This entry collects the density of states near the Fermi level, maximum atomic spin moment and degree of spin polarisation near the Fermi level of 11 crystals that contain oxygen. All values come from SCAN calculations run in VASP. Before these calculations, each structure was relaxed with PBEsol.

| crystal | DOS within 0.2 eV of the Fermi level (states/eV per atom) | max. spin moment of an atom (μB) | degree of spin polarisation (%) |
|---|---|---|---|
| Cd2FeAgO4 (P2/m) | 0.142 | 4.0 | 9.00 |
| VPb2SbO6 (Pmm2) | 0.149 | 1.3 | 68.72 |
| MoO2 (rutile) | 0.190 | 1.8 | 100.00 |
| InFeO3 (P6_3/mmc) | 0.223 | 4.1 | 33.36 |
| VPb2SbO6 (Amm2) | 0.245 | 1.6 | 82.87 |
| HfRuPb2O6 (I4/m) | 0.276 | 1.4 | 100.00 |
| SrCoNO2 (P4/mmm) | 0.353 | 1.0 | 4.12 |
| Sr2IrS2O2 (I4/mmm) | 0.437 | 0.6 | 63.83 |
| Sr2HgOsO6 (Fm-3m) | 0.444 | 1.4 | 100.00 |
| HfVO4 (R-3m) | 0.453 | 1.1 | 100.00 |
| Ir2Pb2O5 (P4/mmm) | 0.466 | 0.7 | 48.03 |

- As a rule, though with exceptions, a crystal whose maximum atomic spin moment is larger has a lower density of states near the Fermi level.
- Compare VPb2SbO6 (Amm2) with VPb2SbO6 (Pmm2). The former has the larger maximum atomic spin moment, 1.6 μB against 1.3 μB, but its density of states near the Fermi level is higher, 0.245 states/eV per atom against 0.149 states/eV per atom.
- The same pattern is broken again by Sr2HgOsO6 and SrCoNO2. Here Sr2HgOsO6 shows the larger maximum atomic spin moment (1.4 μB, while SrCoNO2 has 1.0 μB), and still the density of states near the Fermi level of Sr2HgOsO6, 0.444 states/eV per atom, is higher than the 0.353 states/eV per atom of SrCoNO2.
- Of the crystals in the table, InFeO3 has the largest maximum atomic spin moment, at 4.1 μB, and Sr2IrS2O2 has the smallest, at 0.6 μB.